Calculations with HSE06 in the unnamed code give the change in volume per atom and distance to the site's neighbours listed below for 11 tin-doped crystals that contain phosphorus.

\begin{tabular}{lrrrr}
\hline
crystal & crystal structure & defect & change in volume (\%) & mean distance to neighbours (Å) \\
\hline
Sc2BiP & P6\_3/mmc & Sn-doped, cell of 32 atoms & -0.80 & 3.0019 \\
Sr2ZnBiP & P2\_1/m & Sn-doped, cell of 30 atoms & -0.17 & 2.6623 \\
Ti2SbP & P6\_3/mmc & Sn-doped, cell of 32 atoms & 0.11 & 2.8258 \\
Na2Ge3P3 & C2/m & Sn-doped, cell of 48 atoms & 0.87 & 2.7181 \\
AlP & NiAs type & Sn-doped, cell of 72 atoms & 0.95 & 2.6133 \\
Al4Ga2P3N3 & P3m1 & Sn-doped, cell of 48 atoms & 1.14 & 2.4215 \\
MoP & WC type & Sn-doped, cell of 36 atoms & 2.32 & 2.5912 \\
BP & wurtzite & Sn-doped, cell of 72 atoms & 2.55 & 2.3313 \\
Na3InP2O8 & C2/m & Sn-doped, cell of 56 atoms & 3.19 & 1.9267 \\
CuPN2 & I-42d & Sn-doped, cell of 40 atoms & 3.61 & 1.9927 \\
Zn2PN3 & Cmc2\_1 & Sn-doped, cell of 36 atoms & 4.19 & 2.0011 \\
\hline
\end{tabular}

Among these crystals, the distance to the site's neighbours of Sn-doped Sc2BiP is the largest, at 3.0019 Å. That of Sn-doped Na3InP2O8 is the smallest, at 1.9267 Å. The change in volume per atom broadly runs against the distance to the site's neighbours: where the distance to the site's neighbours is larger, the change in volume per atom is mostly smaller. The tendency does not hold for every pair. For Sn-doped Zn2PN3, the distance to the site's neighbours is larger than for Sn-doped Na3InP2O8 (2.0011 Å and 1.9267 Å), but the change in volume per atom is larger (4.19 % and 3.19 %).